Here 9 point defects in crystals that contain cobalt are set out with their maximum atomic spin moment and density of states near the Fermi level. None of these figures is measured: each was computed with WC in FLEUR. It should be borne in mind that the atomic positions and cell shapes come from a prior relaxation with PBEsol.

| crystal | crystal structure | defect | max. spin moment of an atom (μB) | DOS within 0.4 eV of the Fermi level (states/eV per atom) |
|---|---|---|---|---|
| Al4CoCu2Ir | P4mm | 25% Ge | 0.05 | 0.4 |
| MnCoP | Pnma | 25% B | 2.59 | 0.7 |
| Fe6Co5Ni | Pmmm | 16.7% Cu | 2.73 | 0.8 |
| Fe2Co3Ni3 | P-4m2 | 16.7% Li | 2.68 | 0.9 |
| FeCo2B | Pnma | 25% Mn | 2.58 | 0.9 |
| Co | hcp | Re-doped, cell of 36 atoms | 1.65 | 1.1 |
| FeCo2Ni | P4/mmm | 25% Zn | 2.56 | 1.1 |
| MnFeCo3Ni3 | P-4m2 | 16.7% Cu | 2.82 | 1.1 |
| Co4WMo | F-43m | 25% Mn | 1.63 | 1.3 |

The maximum atomic spin moment is largest for MnFeCo3Ni3 with 16.7% Cu (2.82 μB) and smallest for Al4CoCu2Ir with 25% Ge (0.05 μB). The maximum atomic spin moment does not follow the density of states near the Fermi level in any obvious way here.